## Crystals of space group Cmmm: density of states near the Fermi level, mean nearest-neighbour distance and Fermi velocity from calculations

The table below lists 11 crystals of space group Cmmm with their density of states near the Fermi level, mean nearest-neighbour distance and Fermi velocity. All of these values come from r2SCAN+SOC calculations run in the unnamed plane-wave code.

```
crystal,DOS within 0.2 eV of the Fermi level (states/eV per atom),mean nearest-neighbour distance (Å),mean Fermi velocity (×10⁵ m/s)
Hf2TiN,0.6,2.1767,3.14
Hf2NbN,0.5,2.1975,3.87
ZrHf2N,0.4,2.2347,4.20
NbRu,1.0,2.7069,4.26
TaRu,0.8,2.7028,4.56
TiMo,1.1,2.6594,4.65
RuW,0.4,2.6196,4.69
VW3,0.4,2.6627,5.74
NbW,0.6,2.7844,7.15
W3Mo,0.4,2.7359,7.47
NbMo,0.6,2.7673,7.78
```

If you sort by Fermi velocity, the mean nearest-neighbour distance tends to climb along with it. It is a tendency, not a strict rule. One pair that breaks the pattern is RuW and NbRu. The Fermi velocity of RuW is 4.69 ×10⁵ m/s and that of NbRu is 4.26 ×10⁵ m/s, yet the mean nearest-neighbour distance of RuW, 2.6196 Å, is smaller than the 2.7069 Å of NbRu. ZrHf2N (4.20 ×10⁵ m/s) and NbRu (4.26 ×10⁵ m/s) are close in Fermi velocity. In mean nearest-neighbour distance they are clearly apart, at 2.2347 Å and 2.7069 Å.